Mean nearest-neighbour distance and surface energy for films with (100) faces

The values in the table are not measured but calculated: mean nearest-neighbour distance and surface energy for 8 films with (100) faces, obtained with MACE-MPA-0 in MACE.

| crystal | crystal structure | film | mean nearest-neighbour distance (Å) | surface energy (J/m²) |
|---|---|---|---|---|
| Co3Cu(100) | I4/mmm | 7.0 Å | 2.43 | 2.12 |
| CoGe(100) | C2/m | 17.1 Å | 2.38 | 1.71 |
| K4I2O(100) | I4/mmm | 10.7 Å | 2.87 | 0.18 |
| NbP2(100) | C2/m | 15.4 Å | 2.42 | 1.83 |
| AlGaO3(100) | C2/m | 11.9 Å | 1.82 | 0.42 |
| WMoSi4(100) | C2/m | 15.7 Å | 2.58 | 2.22 |
| ZrGe(100) | Pnma | 7.0 Å | 2.66 | 1.90 |
| SiO2(100) | P4_12_12 | 5.1 Å | 1.64 | 0.66 |

Comparing the surface energy and the mean nearest-neighbour distance column, we find no clear trend between them. The 3 crystals that contain oxygen have a mean surface energy of 0.42 J/m². The others have a mean of 1.96 J/m².